**Crystals that contain oxygen: mean nearest-neighbour distance and density**

Here we have 7 crystals that contain oxygen, and the table gives their mean nearest-neighbour distance and density as we calculate them with PET-MAD-S 1.6 in UPET 0.3.1. The mean atomic mass in the table doesn't come from the calculations. We get it straight from the formula. Whether all of these crystals can be made is something these calculations do not show. A few exist only on paper.

```
crystal     structure  mean nearest-neighbour distance (Å)  density (g/cm³)  mean atomic mass (u)
NaNbO3           Amm2                                 2.01             4.37                    33
ScAlGa6O12         P1                                 1.86             5.31                    34
In2Si2O7         C2/m                                 1.72             5.01                    36
HfMoO5             Cm                                 1.84             5.85                    51
Sr2SnO4        I4/mmm                                 2.15             5.71                    51
Ba2BiSbO6         R-3                                 2.18             7.40                    70
MgWPb2O6        Fm-3m                                 2.11             9.43                    72
```

- MgWPb2O6 has the highest density in the table, 9.43 g/cm³, and NaNbO3 has the lowest, 4.37 g/cm³.
- If we compare any two crystals, the one with the higher mean atomic mass most often has the higher density as well.
- One exception shows up with In2Si2O7 and ScAlGa6O12: In2Si2O7 has the higher mean atomic mass (36 u against 34 u), and still its density is lower, 5.01 g/cm³ against 5.31 g/cm³.
- Compare In2Si2O7 with ScAlGa6O12. The atoms of In2Si2O7 are heavier, but each one also gets more space: 11.985 Å³ against 10.665 Å³. Since density is the mean atomic mass divided by the volume per atom, that extra space is what makes In2Si2O7 the less dense one.